Listed are 9 crystals of space group P2/m together with their densities of states near the Fermi level. The numbers come from calculations with r2SCAN, run in the unnamed code. The crystal structures were relaxed beforehand with PBE+D3(BJ), a different method from the one used for the values here. Keep in mind that the mean atomic mass is simply worked out from the formula and is not an output of the calculations.

```
crystal  mean atomic mass (u)  DOS within 0.2 eV of the Fermi level (states/eV per atom)
PtWS4                   84.53                                                       0.43
NbPtS4                  69.37                                                       0.60
PtMoS4                  69.88                                                       0.53
PtReS4                  84.92                                                       0.50
VPtS4                   62.38                                                       0.43
VSnS4                   49.65                                                       0.46
TaPtS4                  84.05                                                       0.57
ZrSnSe4                 87.64                                                       0.17
ZrTiSe4                 75.83                                                       0.13
```

The highest density of states near the Fermi level in the table belongs to NbPtS4, at 0.60 states/eV per atom. At the other end, ZrTiSe4 has the lowest density of states near the Fermi level, at 0.13 states/eV per atom. In this table the density of states near the Fermi level and the mean atomic mass show no clear relation to each other. If you separate out the 6 crystals that contain platinum, their mean density of states near the Fermi level comes to 0.51 states/eV per atom. The remaining crystals have a mean of 0.25 states/eV per atom.